I ran PBEsol calculations in VASP 6.6.1 for 9 point defects in crystals that contain rhodium. The table gives their change in volume per atom, distance to the site's neighbours and density of states near the Fermi level.

| crystal | crystal structure | defect | change in volume (%) | mean distance to neighbours (Å) | DOS within 0.4 eV of the Fermi level (states/eV per atom) |
|---|---|---|---|---|---|
| CaRh2 | cubic Laves | Ta-doped, cell of 24 atoms | −1.58 | 3.04 | 0.852 |
| Rh | fcc | Ni-doped, cell of 27 atoms | −0.68 | 2.66 | 1.415 |
| Rh3Ru7 | P3m1 | 11.1% Fe | −0.57 | 2.66 | 0.942 |
| Rh3Pb2S2 | R-3m | P-doped, cell of 28 atoms | −0.28 | 2.28 | 0.465 |
| Al2Cu2Rh | R3m | 7.14% Si | −0.22 | 2.63 | 0.472 |
| Hf3Rh3Si2Ge | P-6 | As-doped, cell of 27 atoms | 0.62 | 2.62 | 0.573 |
| YRh2Si2 | I4/mmm | Au-doped, cell of 25 atoms | 0.80 | 2.50 | 0.461 |
| YRh2 | cubic Laves | 25% La | 1.57 | 3.15 | 0.689 |
| RhIr3O8 | Cmmm | Cl-doped, cell of 24 atoms | 3.75 | 2.20 | 0.493 |

For density of states near the Fermi level, Ni-doped Rh is at the top with 1.415 states/eV per atom. Au-doped YRh2Si2 is at the bottom with 0.461 states/eV per atom. Crystals with a higher density of states near the Fermi level mostly have a larger distance to the site's neighbours as well. It is a tendency, not a strict rule. Ni-doped Rh is one case that doesn't fit. Its density of states near the Fermi level of 1.415 states/eV per atom is higher than the 0.689 states/eV per atom of YRh2 with 25% La. Its distance to the site's neighbours of 2.66 Å is smaller than the 3.15 Å of YRh2 with 25% La.